### Band gap, mean nearest-neighbour distance and minimum optical phonon frequency of crystals of space group Fddd

The following table gives calculated values of band gap, mean nearest-neighbour distance and minimum optical phonon frequency for 6 crystals of space group Fddd. All calculations used PBE and were run in VASP 6.6.1.

```
crystal	band gap (eV)	mean nearest-neighbour distance (Å)	min. optical phonon at Γ (cm⁻¹)
TaSi2	0.00	2.5484	140
VSi2	0.00	2.4699	197
HfSi2	0.00	2.6401	125
Na2TeO4	2.28	1.9914	48
LiAuS	1.58	2.4084	24
ZrAl2	0.00	2.7052	-73
```

The band gap and the mean nearest-neighbour distance tend to run in opposite directions: where the band gap is larger, the mean nearest-neighbour distance is usually smaller.

With PBE, calculated band gaps usually come out smaller than measured values. The table of phonon frequencies should be read with one convention in mind: a negative value marks an imaginary frequency. Where such a value occurs, the structure is not stable in this form.